## Calculated densities of states near the Fermi level of crystals of space group Ima2

Runs with PBE in CP2K give the densities of states near the Fermi level of 6 crystals of space group Ima2 shown below. Structure relaxation precedes these calculations and uses PBEsol. Mean atomic masses come from the chemical formulas, not from the calculations.

| crystal | mean atomic mass (u) | DOS within 0.2 eV of the Fermi level (states/eV per atom) |
|---|---|---|
| CdCuGe | 83 | 0.32 |
| SrTaP2I | 91 | 0.27 |
| SrTaP2Br | 82 | 0.23 |
| SrTaP2Cl | 73 | 0.18 |
| SiGeSn | 73 | 0.09 |
| SnCN2 | 40 | 0.08 |

At the top in density of states near the Fermi level stands CdCuGe with 0.32 states/eV per atom, at the bottom SnCN2 with 0.08 states/eV per atom. A higher mean atomic mass mostly goes with a higher density of states near the Fermi level. Compare SrTaP2I with CdCuGe: the mean atomic mass of SrTaP2I is higher at 91 u (against 83 u), but its density of states near the Fermi level of 0.27 states/eV per atom is lower than the 0.32 states/eV per atom of CdCuGe.